**Computed outward shift of the neighbours, maximum shift of a host atom and density of states near the Fermi level of point defects in crystals that contain selenium**

Here we look at 15 point defects in crystals that contain selenium. For each one the table gives outward shift of the neighbours, maximum shift of a host atom and density of states near the Fermi level, calculated with r2SCAN+D3(BJ) using VASP.

| crystal | crystal structure | defect | mean outward shift of neighbours (Å) | max. shift of a host atom (Å) | DOS within 0.4 eV of the Fermi level (states/eV per atom) |
|---|---|---|---|---|---|
| PtTeSe | P3m1 | Se-on-Te antisite, cell of 27 atoms | -0.01 | 0.044 | 0.28 |
| NbMoSe2S2 | P-6m2 | Mo vacancy, cell of 23 atoms | 0.00 | 0.050 | 0.67 |
| TaWSe4 | P-3m1 | Ta vacancy, cell of 35 atoms | -0.05 | 0.054 | 0.32 |
| ZrHfTeSe3 | P3m1 | Se vacancy (site 3 of 3), cell of 23 atoms | 0.06 | 0.056 | 0.38 |
| NbMoSe4 | P-6m2 | Mo vacancy, cell of 23 atoms | 0.03 | 0.063 | 0.70 |
| NbMoTeSe3 | P3m1 | Mo vacancy, cell of 23 atoms | 0.04 | 0.094 | 0.76 |
| NbW3SeS7 | P3m1 | S-on-W antisite (site 2 of 3), cell of 36 atoms | 0.06 | 0.108 | 0.25 |
| Hf2TeSe2S | P3m1 | S-on-Hf antisite (next to 3 Se and 3 Te), cell of 24 atoms | 0.02 | 0.184 | 0.11 |
| Zr2Pt3Se7S3 | P3m1 | Zr vacancy (next to 6 Se), cell of 44 atoms | -0.05 | 0.217 | 0.26 |
| Pt5TeSe8S | P3m1 | Pt vacancy (site 5 of 5), cell of 44 atoms | 0.01 | 0.247 | 0.27 |
| TaMoSe2S2 | P-6m2 | S vacancy, cell of 23 atoms | 0.18 | 0.439 | 0.19 |
| Pt2TeSe2S | P3m1 | Pt vacancy (next to 6 Se), cell of 23 atoms | -0.01 | 0.451 | 0.30 |
| Bi3Sb3Se4S2 | P3m1 | Sb vacancy (site 3 of 3), cell of 35 atoms | 0.05 | 0.472 | 0.26 |
| PtSnSe4 | P-3m1 | Se vacancy (next to 3 Sn), cell of 23 atoms | 0.00 | 0.634 | 0.09 |
| Sn2TeSe2S | Pm | Sn vacancy (next to 1 S, 3 Se and 2 Te), cell of 23 atoms | -0.11 | 1.473 | 0.19 |

For the maximum shift of a host atom, the two ends of the range are the Sn vacancy in Sn2TeSe2S and the Se-on-Te antisite in PtTeSe. The Sn vacancy in Sn2TeSe2S sits at the top with 1.473 Å, and the Se-on-Te antisite in PtTeSe sits at the bottom with 0.044 Å. On the whole, a higher density of states near the Fermi level goes with a smaller maximum shift of a host atom in this table. A few crystals may not follow this. The Mo vacancy in NbMoTeSe3 and the Se-on-Te antisite in PtTeSe go against this tendency. The Mo vacancy in NbMoTeSe3 has the higher density of states near the Fermi level of the two (0.76 states/eV per atom and 0.28 states/eV per atom), but its maximum shift of a host atom of 0.094 Å is larger than that of the Se-on-Te antisite in PtTeSe, which is 0.044 Å.